Comparison of crystals that contain zirconium by density and minimum direct gap

Runs with AM05 in SIESTA 5.4.2 give the density and minimum direct gap of 10 crystals that contain zirconium shown below. Mean atomic masses come from the chemical formulas, not from the calculations.

<table>
<tr><th>crystal</th><th>structure</th><th>mean atomic mass (u)</th><th>density (g/cm³)</th><th>minimum direct gap (eV)</th></tr>
<tr><td>ZrSiO4</td><td>F-43m</td><td>31</td><td>2.153</td><td>5.509</td></tr>
<tr><td>ZrTiO4</td><td>I-4m2</td><td>34</td><td>4.375</td><td>2.533</td></tr>
<tr><td>Zr2SiGeO8</td><td>P-4m2</td><td>34</td><td>2.299</td><td>5.026</td></tr>
<tr><td>Ca2ZrSnO6</td><td>P4/mmm</td><td>39</td><td>4.734</td><td>3.440</td></tr>
<tr><td>ZrO2</td><td>Pca2_1</td><td>41</td><td>6.039</td><td>3.882</td></tr>
<tr><td>ZrO2</td><td>rutile</td><td>41</td><td>5.338</td><td>3.488</td></tr>
<tr><td>ZrGe2SnO6</td><td>P4/mmm</td><td>45</td><td>5.571</td><td>1.555</td></tr>
<tr><td>KLaZr2O6</td><td>Amm2</td><td>46</td><td>5.366</td><td>3.333</td></tr>
<tr><td>NaZr2BiO6</td><td>Fm-3m</td><td>51</td><td>6.091</td><td>0.794</td></tr>
<tr><td>ZrPtGe</td><td>half-Heusler</td><td>120</td><td>10.305</td><td>1.899</td></tr>
</table>

The minimum direct gap is largest for ZrSiO4, at 5.509 eV, and smallest for NaZr2BiO6, at 0.794 eV. As a rule, where the minimum direct gap is larger, the mean atomic mass is lower. Not every pair follows the rule. The minimum direct gap of ZrO2 (Pca2_1) is larger than that of ZrTiO4, 3.882 eV against 2.533 eV, yet its mean atomic mass, 41 u, is higher than that of ZrTiO4, 34 u.